### Crystals of three elements: computed minimum direct gap and volume per atom

The table lists 7 crystals of three elements. For each, it gives the minimum direct gap and volume per atom. The values were calculated with PBE in ABINIT 10.8.3.

| crystal | structure | minimum direct gap (eV) | volume per atom (Å³) |
|---|---|---|---|
| RbLuS2 | R-3m | 3.098 | 26.54 |
| RbGeI3 | cubic perovskite | 0.579 | 42.97 |
| Al3Sb2P | I-4m2 | 0.836 | 26.72 |
| Ba2HfO4 | I4/mmm | 3.711 | 16.93 |
| ZnBeS2 | I-42d | 3.225 | 17.09 |
| Mg3CdTe4 | P-43m | 1.771 | 34.93 |
| HfSiO4 | Cmmm | 1.884 | 10.36 |

We saw a tendency in the table. Where the volume per atom was larger, the minimum direct gap was mostly smaller. An exception appeared with ZnBeS2. Its volume per atom of 17.09 Å³ exceeded the 10.36 Å³ of HfSiO4. Its minimum direct gap of 3.225 eV was nonetheless larger than that of HfSiO4, which was 1.884 eV. RbLuS2 and Al3Sb2P had nearly the same volume per atom, 26.54 Å³ and 26.72 Å³. Their minimum direct gap differed clearly: 3.098 eV against 0.836 eV.